Electron affinity, minimum direct gap and ionisation energy of films with (010) faces

We calculate the electron affinity, minimum direct gap and ionisation energy of 9 films with (010) faces with HSEsol in VASP and collect the values in the table below. The structures come from a prior relaxation with HSE06.

```
crystal,crystal structure,film,electron affinity (eV),minimum direct gap (eV),ionisation energy (eV)
CaAl2O4(010),P2_1/m,7.5 Å,1.0,5.382,6.42
KTlO(010),C2/m,7.2 Å,2.0,2.055,4.06
Sr2MgSb2(010),Cmc2_1,8.8 Å,2.1,1.342,3.39
Mg6Se5S(010),C2/m,11.5 Å,3.5,2.095,5.61
NbAlO4(010),P2_12_12,9.9 Å,3.8,3.905,7.69
InAlN2(010),Pna2_1,6.6 Å,3.8,2.403,6.23
Al4GaAsP4(010),Cm,7.8 Å,4.2,2.188,6.12
Al4Sb2AsP(010),Cm,10.4 Å,4.4,1.396,5.60
Ga2O3(010),Pbcn,7.5 Å,5.1,2.587,7.69
```

The table shows a tendency for the ionisation energy to increase with the minimum direct gap. CaAl2O4(010) breaks the pattern relative to Ga2O3(010). Its minimum direct gap is larger (5.382 eV against 2.587 eV), and still its ionisation energy is lower (6.42 eV against 7.69 eV). Crystals that contain oxygen (4 of them) reach a mean minimum direct gap of 3.482 eV, against 1.885 eV for the rest. The minimum direct gap ranges from 1.342 eV for Sr2MgSb2(010) to 5.382 eV for CaAl2O4(010).